**Elastic constant C12 and transverse speed of sound of crystals of three elements**

The elastic constant C12 and transverse speed of sound of 14 crystals of three elements were calculated with SevenNet-l3i5, using SevenNet, and are collected in the table.

```
crystal	structure	C12 (GPa)	transverse speed of sound (km/s)
FeCo2Ni	P-6m2	365.06	3.427
TaW2N3	P-6m2	282.44	2.744
PtRhIr2	I4/mmm	264.57	2.254
CoNi2Pt12	I4/m	212.88	1.929
FeNiPt	P3m1	168.52	2.040
Zr4CrN5	I4/m	152.18	3.655
ZrPtGe	half-Heusler	132.10	1.875
Sc3GaN4	P-43m	128.58	3.526
CuBiO3	R-3c	124.12	2.137
CoNiCu2	P4mm	105.96	2.813
NaAlO2	R-3m	104.46	5.002
Al3CuPt	P-3m1	102.01	2.129
Mg4Cd3O7	R-3m	101.17	3.368
ThTeO	P4/nmm	67.10	1.937
```

FeCo2Ni has the highest elastic constant C12 in the table (365.06 GPa), and ThTeO the lowest elastic constant C12 (67.10 GPa). The table reveals no consistent connection between transverse speed of sound and elastic constant C12. For the 4 crystals that contain oxygen, the elastic constant C12 averages 99.21 GPa. The other crystals average 191.43 GPa.